Calculated minimum direct gaps for crystals that contain strontium

For 19 crystals that contain strontium, minimum direct gaps were computed using PBEsol in VASP 6.6.1, and the results are collected below. Geometries come from an earlier relaxation with PBE. No calculation lies behind the mean atomic mass. It is fixed by the composition in the formula.

\begin{tabular}{lrr}
\hline
crystal & minimum direct gap (eV) & mean atomic mass (u) \\
\hline
Sr6GaN5 (P6\_3/mcm) & 0.265 & 55.5 \\
Sr2RuMoO6 (I4/m) & 0.314 & 46.8 \\
Sr4As2O (I4/mmm) & 1.194 & 73.8 \\
Sr4P2O (I4/mmm) & 1.220 & 61.2 \\
BaSrTiPbO6 (Pmm2) & 1.449 & 57.6 \\
SrGeO3 (R32) & 1.498 & 41.6 \\
BaSrHfPbO6 (Pmm2) & 1.501 & 70.7 \\
Sr2TiPbO6 (I4/m) & 1.502 & 52.6 \\
BaSrZrPbO6 (Pmm2) & 1.697 & 61.9 \\
SrTiO3 (I4/mcm) & 1.855 & 36.7 \\
Sr2ZrTiO6 (I4/m) & 2.591 & 41.0 \\
Sr2MgWO6 (Fm-3m) & 2.785 & 47.9 \\
SrHf2PbO6 (P4/mmm) & 3.066 & 74.8 \\
SrHfSnPbO6 (Pmmm) & 3.242 & 68.8 \\
BaSrZr2O6 (Imm2) & 3.484 & 50.3 \\
BaSrHf2O6 (Cmmm) & 3.691 & 67.8 \\
BaSrHf2O6 (Pmm2) & 3.813 & 67.8 \\
BaSrCl2F2 (R-3m) & 3.819 & 55.6 \\
SrHfO3 (I4/mcm) & 4.050 & 62.8 \\
\hline
\end{tabular}

Of all entries, SrHfO3 has the largest minimum direct gap (4.050 eV) and Sr6GaN5 the smallest (0.265 eV). The mean atomic mass and the minimum direct gap do not follow each other in any clear way here.